# Calculated ionisation energy, electron affinity and minimum direct gap for films that contain oxygen

Here are 13 films that contain oxygen, each with its ionisation energy, electron affinity and minimum direct gap as calculated by PBE+D3. The calculations were run in SIESTA 5.4.2. The atomic positions and cell shapes come from an earlier relaxation with PBEsol, a different method from the one used for the values themselves.

```
crystal           crystal structure    film  ionisation energy (eV)  electron affinity (eV)  minimum direct gap (eV)
CdO(100)                   P4_2/mnm   9.2 Å                    5.53                    5.06                      0.5
SiGeO4(001)                 P-42_1m  11.2 Å                    6.27                    5.44                      0.8
MgZn2CdO4(11-20)               P3m1   8.3 Å                    5.54                    4.09                      1.5
ZnHgO2(11-20)                  P3m1   5.0 Å                    5.75                    4.17                      1.7
Ga2O3(100)                     C2/m  11.9 Å                    6.99                    4.79                      2.2
ZnSnO3(0001)                    R-3   9.4 Å                    6.78                    4.53                      2.3
Mg4CdO5(010)                   Immm   6.5 Å                    4.79                    2.48                      2.3
Li2ZnGeO4(010)                 C2/m   7.3 Å                    5.77                    3.41                      2.4
MgZnO2(110)                  P4/mmm   8.5 Å                    4.48                    2.95                      2.8
LaBO3(010)                     Pnma   5.1 Å                    6.07                    2.26                      3.8
LaAlO3(11-20)                  R-3c   8.0 Å                    6.13                    2.27                      3.9
SbPO4(010)                   P2_1/m   7.3 Å                    6.86                    3.00                      4.2
SiO2(010)                        Cc   4.4 Å                    8.32                    2.72                      5.6
```

On the whole, the minimum direct gap and the electron affinity move in opposite directions: where the minimum direct gap is larger, the electron affinity is usually smaller. The tendency does not hold everywhere. Compared with Mg4CdO5(010), SbPO4(010) has a larger minimum direct gap (4.2 eV against 2.3 eV) but a larger electron affinity (3.00 eV against 2.48 eV).